**Screening results: minimum direct gap and volume per atom for crystals that contain chlorine**

The table below lists the minimum direct gap and volume per atom of 9 crystals that contain chlorine, all calculated with PBE+D3(BJ) in VASP 6.6.1.

\begin{tabular}{lrr}
\hline
crystal & minimum direct gap (eV) & volume per atom (Å³) \\
\hline
MgHgCl4 (P-4m2) & 2.41 & 26.99 \\
Ir2Br3Cl3 (Pm) & 1.17 & 26.23 \\
TiCdCl6 (C2) & 1.93 & 25.53 \\
InAuCl4 (R-3m) & 1.64 & 24.89 \\
NbCl4 (C2/m) & 1.03 & 24.39 \\
Mg3Bi2S2Cl8 (C2/m) & 2.04 & 24.20 \\
S3Cl2 (P2\_1/c) & 1.85 & 23.60 \\
Ag3BrCl2 (P-6m2) & 0.73 & 22.03 \\
BeCl2 (fluorite) & 2.02 & 17.37 \\
\hline
\end{tabular}

Sorting by volume per atom leaves the minimum direct gap without a clear pattern.